The table below collects the band gap and volume per atom of 10 crystals of space group R-3m that contain oxygen, all of which were calculated at the r2SCAN+rVV10 level with VASP.

| crystal | band gap (eV) | volume per atom (Å³) |
|---|---|---|
| CuO2 | 0.00 | 9.640 |
| Hf2Ti3O10 | 1.86 | 9.748 |
| TaVO4 | 1.30 | 9.750 |
| Zr2HfNbO8 | 0.00 | 10.668 |
| ZrHfO4 | 3.98 | 10.755 |
| NbO2 | 0.00 | 11.503 |
| TaO2 | 0.00 | 12.111 |
| LiCu3O2 | 1.45 | 12.455 |
| InAuO2 | 0.24 | 14.661 |
| LiHg3O2 | 0.00 | 19.430 |

The band gaps do not follow the volumes per atom in any recognisable way across these crystals. A mean band gap of 1.95 eV is found for the 3 crystals that contain hafnium, whereas the others reach an average of 0.43 eV. Although the volumes per atom of CuO2 (9.640 Å³) and Hf2Ti3O10 (9.748 Å³) are almost equal, their band gaps differ markedly, at 0.00 eV and 1.86 eV.